Exercise: mean nearest-neighbour distance and density for a set of crystals of two elements

The mean nearest-neighbour distance and density of 8 crystals of two elements appear in the table that follows. They come from calculations with PBE, carried out in the unnamed plane-wave code.

| crystal | structure | mean nearest-neighbour distance (Å) | density (g/cm³) |
|---|---|---|---|
| Ag2O | antifluorite | 2.51 | 7.945 |
| La3Pb | Cu3Au type | 3.60 | 7.854 |
| La3Tl | Cu3Au type | 3.59 | 7.851 |
| InSn | P4/mmm | 3.31 | 6.981 |
| InSn | CsCl type | 3.31 | 6.962 |
| AlNi | CsCl type | 2.50 | 5.879 |
| CuCl | wurtzite | 2.33 | 4.119 |
| Si2Sn | C2/m | 2.44 | 3.872 |

No crystal in the table exceeds the density of Ag2O, which is 7.945 g/cm³, and none falls below that of Si2Sn, which is 3.872 g/cm³. The mean nearest-neighbour distance and the density broadly rise together: the crystals with a larger mean nearest-neighbour distance are, for the most part, those with a higher density. Compare La3Tl with Ag2O. The mean nearest-neighbour distance of La3Tl is larger (3.59 Å against 2.51 Å), while its density is lower (7.851 g/cm³ against 7.945 g/cm³). The mean nearest-neighbour distance hardly distinguishes Ag2O (2.51 Å) from AlNi (2.50 Å), yet their densities differ markedly, at 7.945 g/cm³ and 5.879 g/cm³.